Table of density of states near the Fermi level and volume per atom for crystals of space group R3m that contain carbon

The table below lists the density of states near the Fermi level and volume per atom of 9 crystals of space group R3m that contain carbon. All values were calculated with PBE in VASP.

```json
[
  {"crystal": "Si6SnC", "DOS within 0.2 eV of the Fermi level (states/eV per atom)": 0.088, "volume per atom (Å³)": 19.1},
  {"crystal": "Si5Ge2C", "DOS within 0.2 eV of the Fermi level (states/eV per atom)": 0.081, "volume per atom (Å³)": 18.6},
  {"crystal": "GeSn2C2", "DOS within 0.2 eV of the Fermi level (states/eV per atom)": 0.256, "volume per atom (Å³)": 17.6},
  {"crystal": "SiGe5C2", "DOS within 0.2 eV of the Fermi level (states/eV per atom)": 0.077, "volume per atom (Å³)": 17.6},
  {"crystal": "VGaGeC", "DOS within 0.2 eV of the Fermi level (states/eV per atom)": 0.621, "volume per atom (Å³)": 15.6},
  {"crystal": "TaC", "DOS within 0.2 eV of the Fermi level (states/eV per atom)": 0.434, "volume per atom (Å³)": 14.1},
  {"crystal": "Si5Ge2C3", "DOS within 0.2 eV of the Fermi level (states/eV per atom)": 0.224, "volume per atom (Å³)": 13.8},
  {"crystal": "VWAsC", "DOS within 0.2 eV of the Fermi level (states/eV per atom)": 0.607, "volume per atom (Å³)": 12.9},
  {"crystal": "CrWMoC2", "DOS within 0.2 eV of the Fermi level (states/eV per atom)": 0.624, "volume per atom (Å³)": 11.0}
]
```

The volume per atom ranges from 11.0 Å³ for CrWMoC2 to 19.1 Å³ for Si6SnC. Broadly, the density of states near the Fermi level moves against the volume per atom: a larger volume per atom mostly goes with a lower density of states near the Fermi level.

Compare Si6SnC with SiGe5C2: the volume per atom of Si6SnC is larger (19.1 Å³ against 17.6 Å³), while its density of states near the Fermi level is higher (0.088 states/eV per atom against 0.077 states/eV per atom). This runs against the tendency. Another case that does not follow the tendency involves VGaGeC and Si5Ge2C3. With 15.6 Å³, the volume per atom of VGaGeC is larger than the 13.8 Å³ of Si5Ge2C3, while the density of states near the Fermi level of VGaGeC is higher, 0.621 states/eV per atom against 0.224 states/eV per atom. Of the crystals listed, 4 contain silicon. Their mean volume per atom is 17.3 Å³, while that of the others is 14.2 Å³.

Whether all of these crystals can be prepared is not something these calculations can answer. Some are known only from calculations.